We report the gap between filled and empty levels and maximum shift of a host atom of 13 oxygen interstitials, calculated at the r2SCAN+rVV10 level with the unnamed plane-wave code.

```
crystal   crystal structure                                                                   defect  gap between filled and empty levels (eV)  max. shift of a host atom (Å)
GeSb2S4                 R3m                                         O interstitial, cell of 29 atoms                                     0.622                          1.172
ZnO                P4_2/mnm  O interstitial, +3% biaxial strain in the (001) plane, cell of 33 atoms                                     1.246                          0.789
BN                      R3m                                         O interstitial, cell of 51 atoms                                     3.793                          0.235
C                      Fmmm                                         O interstitial, cell of 49 atoms                                     0.000                          0.152
B6PN5                  P31m                                         O interstitial, cell of 37 atoms                                     2.743                          0.601
MgNiO3                  R-3                                         O interstitial, cell of 41 atoms                                     1.501                          0.748
Si6Ge3Sn               Imm2                                         O interstitial, cell of 31 atoms                                     0.308                          0.421
BaS2                   C2/c                                         O interstitial, cell of 25 atoms                                     1.714                          0.345
AlIn3N4               P-43m                                         O interstitial, cell of 33 atoms                                     0.621                          0.818
WS2                P6_3/mmc                                         O interstitial, cell of 25 atoms                                     0.910                          0.112
W4Te7Se                  Cm                                         O interstitial, cell of 25 atoms                                     0.877                          0.091
WMoSe2S2               P3m1                                         O interstitial, cell of 37 atoms                                     0.225                          1.673
CdPbSeS                 R3m                                         O interstitial, cell of 29 atoms                                     1.386                          0.656
```

Gaps between filled and empty levels range from 0.000 eV for the O interstitial in C to 3.793 eV for the O interstitial in BN. No clear relation between gap between filled and empty levels and maximum shift of a host atom is apparent in this table. Crystals that contain nitrogen (3 in total) have a mean gap between filled and empty levels of 2.386 eV, against 0.879 eV for the others.